Using the unnamed code with r2SCAN, we calculated the electron mean free path at 300 K, basal-plane phonon-limited resistivity at 300 K and lattice parameter c of 9 crystals of the CdI2 type. The results are tabulated here.

| crystal | electron mean free path at 300 K (nm) | basal-plane phonon-limited resistivity at 300 K (μΩ cm) | c (Å) |
|---|---|---|---|
| Cu2Ru | 5.55 | 12.9 | 6.359 |
| PtRu2 | 5.50 | 8.5 | 6.686 |
| V2C | 11.16 | 24.3 | 4.503 |
| Ti2O | 8.32 | 27.7 | 4.810 |
| Nb2C | 12.97 | 24.6 | 4.982 |
| Zr2C | 7.39 | 20.2 | 5.452 |
| Ta2C | 17.71 | 15.2 | 4.943 |
| Cu2Rh | 8.75 | 10.8 | 6.270 |
| PdTe2 | 6.76 | 22.3 | 5.265 |

Crystals with a higher basal-plane phonon-limited resistivity at 300 K tend to have a smaller lattice parameter c. This does not hold for PdTe2 and Ta2C: PdTe2 has the higher basal-plane phonon-limited resistivity at 300 K (22.3 μΩ cm against 15.2 μΩ cm), but its lattice parameter c is larger (5.265 Å against 4.943 Å).

The 4 crystals that contain carbon have a mean lattice parameter c of 4.970 Å, the others 5.878 Å. The largest lattice parameter c in the table belongs to PtRu2 (6.686 Å), the smallest to V2C (4.503 Å). Down the group in the series V2C 4.503 Å, Nb2C 4.982 Å, Ta2C 4.943 Å, lattice parameter c does not change in one direction throughout.